**Elemental crystals and their density and mean nearest-neighbour distance**

The table lists density and mean nearest-neighbour distance for 15 elemental crystals. All values were calculated with MEAM in LAMMPS.

| crystal | density (g/cm³) | mean nearest-neighbour distance (Å) |
|---|---|---|
| Si (Ia-3) | 2.6 | 2.33 |
| Al (bcc) | 2.7 | 2.79 |
| Al (P6_3/mmc) | 2.7 | 2.84 |
| Zr (fcc) | 6.5 | 3.21 |
| Zr (Ibam) | 6.5 | 2.99 |
| Fe (fcc) | 7.9 | 2.55 |
| Ni (P6/mmm) | 8.8 | 2.34 |
| Ni (I4/mmm) | 8.8 | 2.44 |
| Co (hcp) | 8.9 | 2.50 |
| Cu (hcp) | 8.9 | 2.55 |
| Cu (I4/mmm) | 9.0 | 2.48 |
| Ag (P6_3/mmc) | 10.6 | 2.88 |
| Ag (fcc) | 10.6 | 2.88 |
| Pd (R-3m) | 12.0 | 2.74 |
| Ir (P6_3/mmc) | 22.5 | 2.71 |

At the top of the range in mean nearest-neighbour distance stands Zr (fcc) with 3.21 Å. At the bottom stands Si with 2.33 Å. The mean nearest-neighbour distance and the density of these crystals vary independently, as far as the table shows.